## Density and mean nearest-neighbour distance in crystals of space group P2_1/c that contain oxygen, calculated values

The density and mean nearest-neighbour distance shown for these 18 crystals of space group P2_1/c that contain oxygen come from MACE-MPA-0+D3(BJ) calculations run in MACE. Mean atomic masses come from the chemical formulas, not from the calculations.

```
crystal,density (g/cm³),mean atomic mass (u),mean nearest-neighbour distance (Å)
TaNO,10.94,70,2.03
HfO2,10.07,70,2.07
HfGeO4,7.97,53,1.93
Sr2TaBiO6,7.41,66,2.14
La2CdSnO6,7.02,60,2.16
HfTiO4,7.01,48,1.98
Ca2TaBiO6,6.72,57,2.12
La2ScInO6,6.46,53,2.17
La2MgTiO6,6.07,45,2.06
Sn5O6,5.88,63,2.09
Y2MgZrO6,5.24,39,2.11
ZrSiO4,4.98,31,1.83
ZrTiO4,4.79,34,1.98
Y2Si2O7,4.00,31,1.75
As2O3,3.97,40,1.82
SiP2O7,3.50,20,1.55
CaMgO4,3.15,21,1.73
AlH3O3,2.54,11,1.11
```

At 10.94 g/cm³, the density of TaNO is the highest in the table. That of AlH3O3, at 2.54 g/cm³, is the lowest. As a rule, the mean atomic mass is higher where the density is higher, with some exceptions.

HfTiO4 runs against this: its density is higher than that of Sn5O6 (7.01 g/cm³ against 5.88 g/cm³), yet its mean atomic mass is lower (48 u against 63 u). Sn5O6 has heavier atoms than HfTiO4 and is still less dense. This follows from its larger volume per atom, 17.7 Å³ against 11.5 Å³, with density being mean atomic mass over volume per atom. A mean density of 8.36 g/cm³ holds for the 3 crystals that contain tantalum, and one of 5.51 g/cm³ for the others.